### Point defects in crystals that contain selenium: calculated defect formation energy, outward shift of the neighbours and maximum shift of a host atom

The table below lists the defect formation energy, outward shift of the neighbours and maximum shift of a host atom of 11 point defects in crystals that contain selenium, calculated with PBE+D3(BJ) in VASP 6.6.1.

| crystal | crystal structure | defect | defect formation energy (eV) | mean outward shift of neighbours (Å) | max. shift of a host atom (Å) |
|---|---|---|---|---|---|
| Hf3Se2S4 | P-3m1 | Hf vacancy (next to 6 S), cell of 35 atoms | 9.0 | 0.0 | 0.091 |
| SiSe2 | Ibam | Se vacancy, cell of 35 atoms | 1.5 | -0.1 | 0.354 |
| Ga4TeSeS2 | P3m1 | S vacancy (site 1 of 2), cell of 31 atoms | 3.3 | -0.1 | 0.130 |
| W3MoSe7S | P3m1 | W vacancy (site 1 of 3), cell of 35 atoms | 4.9 | -0.1 | 0.067 |
| Hf2TeSe3 | P2_1/m | Se vacancy (site 1 of 3), cell of 23 atoms | 3.9 | 0.1 | 0.088 |
| Sb2Te2Se | R-3m | Sb vacancy, +2% biaxial strain in the (0001) plane, cell of 34 atoms | 2.0 | 0.0 | 0.105 |
| Zr2Pt3Se7S3 | P3m1 | Pt vacancy (site 1 of 3), cell of 44 atoms | 3.7 | 0.1 | 0.161 |
| BiSb3Te3Se3 | Cm | Te vacancy (site 3 of 3), cell of 29 atoms | 1.6 | -0.2 | 0.363 |
| Zr2HfSe6 | P-3m1 | Hf vacancy, cell of 35 atoms | 7.0 | 0.0 | 0.077 |
| Nb3MoSe4S4 | Pm | Se vacancy (site 2 of 4), cell of 23 atoms | 2.8 | 0.1 | 0.301 |
| Pt2Se3S | Pm | S vacancy, cell of 23 atoms | 2.1 | 0.0 | 0.091 |

Of the crystals listed, the Hf vacancy in Hf3Se2S4 has the highest defect formation energy (9.0 eV) and the Se vacancy in SiSe2 the lowest (1.5 eV). The maximum shift of a host atom and the defect formation energy broadly move in opposite directions: crystals with a larger maximum shift of a host atom mostly show a lower defect formation energy. Compare the Pt vacancy in Zr2Pt3Se7S3 with the S vacancy in Pt2Se3S: the former has the larger maximum shift of a host atom, at 0.161 Å against 0.091 Å, but its defect formation energy of 3.7 eV is higher than the 2.1 eV of the S vacancy in Pt2Se3S. The mean defect formation energy is 6.6 eV among the 3 crystals that contain hafnium and 2.7 eV among the rest.

Defect energies are given for neutral defects, with atoms exchanged with the pure elements.